Formation energy and band gap of crystals that contain gallium

Below are 11 crystals that contain gallium. The formation energy and band gap shown for them are PBEsol results from Quantum ESPRESSO.

| crystal | formation energy (eV/atom) | band gap (eV) |
|---|---|---|
| Y3AlGaN5 (Cm) | −1.2869 | 0.90 |
| YSc2AlGa4N8 (I-4m2) | −0.9824 | 1.71 |
| Y2GaBN4 (P3m1) | −0.6933 | 0.82 |
| Al3Ga2P5 (Cm) | −0.5067 | 1.46 |
| AlGa3SbN3 (Pmm2) | −0.4666 | 0.00 |
| Al5Ga3As5N3 (Cm) | −0.3650 | 0.00 |
| Ga4InAsP4 (R3m) | −0.3267 | 0.81 |
| Ga2CuSiN4 (P-6m2) | −0.2792 | 0.00 |
| Al3GaSb4 (R3m) | −0.1187 | 0.55 |
| AlGa2In2Sb5 (R3m) | −0.0782 | 0.00 |
| AlGaIn4Sb6 (P3m1) | −0.0611 | 0.00 |

Put the formation energy next to the band gap. Where the formation energy is higher, the band gap is mostly smaller. Compare Al3GaSb4 with AlGa3SbN3. The formation energy is −0.1187 eV/atom for Al3GaSb4 and −0.4666 eV/atom for AlGa3SbN3. The band gap is 0.55 eV for Al3GaSb4 and 0.00 eV for AlGa3SbN3. So here the trend breaks, since the band gap of Al3GaSb4 is larger.

Measured band gaps are usually larger than those calculated with PBEsol.